The density, effective hole mass and band gap given here for 12 crystals that contain selenium come from optB88-vdW calculations in CP2K.

| crystal | density (g/cm³) | hole mass (mₑ) | band gap (eV) |
|---|---|---|---|
| LiInSe2 (P-4m2) | 4.4 | 0.388 | 1.050 |
| SnPSe3 (C2/m) | 4.4 | 0.432 | 0.304 |
| CsAlTeSe (Fmmm) | 4.4 | 0.579 | 2.104 |
| Na2Cd3Se4 (P-43m) | 4.4 | 0.291 | 0.798 |
| Zn3CdSeS3 (P3m1) | 4.4 | 0.324 | 1.162 |
| BaSe (rock salt) | 4.8 | 0.438 | 2.097 |
| HfSn2Se3S3 (Cm) | 5.4 | 0.629 | 0.309 |
| CaScBiTe2Se2 (P2/m) | 5.5 | 0.425 | 0.709 |
| TaCu3Se4 (P-43m) | 6.1 | 0.638 | 1.578 |
| WMoSe4 (Pmma) | 7.6 | 0.979 | 0.925 |
| W2Se3S (C2/m) | 8.5 | 0.889 | 0.968 |
| WSe2 (P6_3/mmc) | 8.9 | 0.898 | 1.023 |

Crystals with a larger effective hole mass mostly have a higher density. CsAlTeSe is an exception: its effective hole mass is larger than that of CaScBiTe2Se2 (0.579 mₑ against 0.425 mₑ), yet its density is lower (4.4 g/cm³ against 5.5 g/cm³). The effective hole mass ranges from 0.291 mₑ for Na2Cd3Se4 to 0.979 mₑ for WMoSe4.